A look at distance to the site's neighbours and change in volume per atom across oxygen-doped crystals that contain nitrogen

Below you'll find the distance to the site's neighbours and change in volume per atom of 20 oxygen-doped crystals that contain nitrogen. Everything was calculated in SevenNet 0.13.0 at the SevenNet-0 level.

```
crystal	crystal structure	defect	mean distance to neighbours (Å)	change in volume (%)
Sr2NCl	R-3m	O-doped, +1% biaxial strain in the (0001) plane, cell of 28 atoms	2.6617	-0.3
YN	rock salt	O-doped, cell of 32 atoms	2.5018	-0.4
Y2ScInN4	Pmmm	O-doped, cell of 32 atoms	2.4904	0.8
Zr2CN	P4/mmm	O-doped, cell of 32 atoms	2.4136	0.2
ZrN	rock salt	O-doped, cell of 32 atoms	2.4060	0.3
Zr2Hf2CN3	R3m	O-doped, cell of 32 atoms	2.3734	0.0
Hf5C2N3	R-3m	O-doped, cell of 30 atoms	2.3701	0.2
ZrHfN2	P-6m2	O-doped, cell of 36 atoms	2.3295	0.0
HfTiN2	P4/mmm	O-doped, cell of 32 atoms	2.3026	0.3
Hf8CN4	R-3m	O-doped, cell of 26 atoms	2.2798	-0.3
Hf3Ti2N5	C2/m	O-doped, cell of 30 atoms	2.2791	0.2
HfTi2N3	I4/mmm	O-doped, cell of 30 atoms	2.2719	0.2
ZnSnN2	R3m	O-doped, cell of 28 atoms	2.2287	0.6
HfTiN	Cmmm	O-doped, cell of 24 atoms	2.2031	-0.6
Sc2Al3GaN6	Amm2	O-doped, cell of 24 atoms	2.2004	0.1
ScInN2	Pmn2_1	O-doped, cell of 32 atoms	2.1802	-0.5
Al2PN	C222	O-doped, +0.8% biaxial strain in the (110) plane, cell of 32 atoms	2.0938	-2.4
GaAl3N4	P3m1	O-doped, cell of 32 atoms	2.0058	0.9
MgGeN2	R3m	O-doped, cell of 64 atoms	1.8424	0.2
AlGaB2N4	P3m1	O-doped, cell of 32 atoms	1.5442	-1.9
```

Of all the crystals listed, O-doped Sr2NCl comes out with the largest distance to the site's neighbours, 2.6617 Å, while O-doped AlGaB2N4 has the smallest, 1.5442 Å. As far as this table goes, change in volume per atom and distance to the site's neighbours look unrelated.